This table holds volume per atom, density and net spin moment per atom for 13 crystals of space group P-6m2. The calculations used PBEsol as implemented in VASP. Mean atomic masses come from the formulas, not from the calculations.

```
crystal	mean atomic mass (u)	volume per atom (Å³)	density (g/cm³)	net moment per atom (μB)
Sc2CrN2O2	28.85	10.895	4.4	0.2
BaSrV2O6	42.28	12.886	5.4	0.0
TiV2CN2	31.63	8.971	5.9	0.2
MnGa2SnO6	40.91	11.423	5.9	0.4
ZnCr4SnC2	52.01	11.577	7.5	0.2
MgMn6Ge5Sn	64.29	14.187	7.5	0.9
Nb4CrN5	49.37	10.150	8.1	0.0
MnMoN2	44.73	9.042	8.2	0.0
LiIn3Fe6Sb3	80.90	16.175	8.3	0.9
InNi9Sn2	73.37	13.598	9.0	0.3
Fe3GePb2	109.09	17.323	10.5	1.0
Co6RuW	79.81	10.999	12.0	0.4
CoRu7	95.80	12.983	12.3	0.1
```

Fe3GePb2 has the largest volume per atom, at 17.323 Å³. TiV2CN2 has the smallest volume per atom, at 8.971 Å³. Crystals with a higher mean atomic mass mostly have a larger volume per atom as well. Nb4CrN5 is an exception. Its mean atomic mass is higher than that of MnGa2SnO6 (49.37 u against 40.91 u), but its volume per atom is smaller (10.150 Å³ against 11.423 Å³). The mean atomic mass of LiIn3Fe6Sb3 is 80.90 u, close to the 79.81 u of Co6RuW. Yet the volume per atom is 16.175 Å³ for LiIn3Fe6Sb3 and 10.999 Å³ for Co6RuW.